**Crystals of space group R3m: calculated formation energy, volume per atom and Poisson's ratio**

The table lists the formation energy, volume per atom and Poisson's ratio of 9 crystals of space group R3m, calculated with PBE in GPAW. Volumes from PBE tend to be a little larger than measured ones, which makes the densities slightly low.

```
crystal,formation energy (eV/atom),volume per atom (Å³),Poisson's ratio
SrTiO3,-3.1216,12.34,0.3109
MgCdTe2,-0.6689,35.10,0.3289
Zn2TeSe,-0.5643,26.40,0.2880
Al2AsP,-0.5521,22.22,0.2577
K4BeAsP,-0.4083,33.69,0.2995
Ga2AsP,-0.3719,22.60,0.2397
In2AsP,-0.2480,27.81,0.2828
GaAlSb2,-0.1731,29.99,0.2468
Si6SnC,0.2828,19.12,0.2451
```

The Poisson's ratio is highest for MgCdTe2, at 0.3289, and lowest for Ga2AsP, at 0.2397. There is a broad tendency for the Poisson's ratio to fall as the formation energy rises, with some exceptions. Compare GaAlSb2 and Ga2AsP: the formation energy is higher for GaAlSb2 (-0.1731 eV/atom as opposed to -0.3719 eV/atom), yet the Poisson's ratio of GaAlSb2 is higher, at 0.2468 against 0.2397. Moving one element down its group gives the series Al2AsP 0.2577, Ga2AsP 0.2397, In2AsP 0.2828. The Poisson's ratio goes up at some steps and down at others.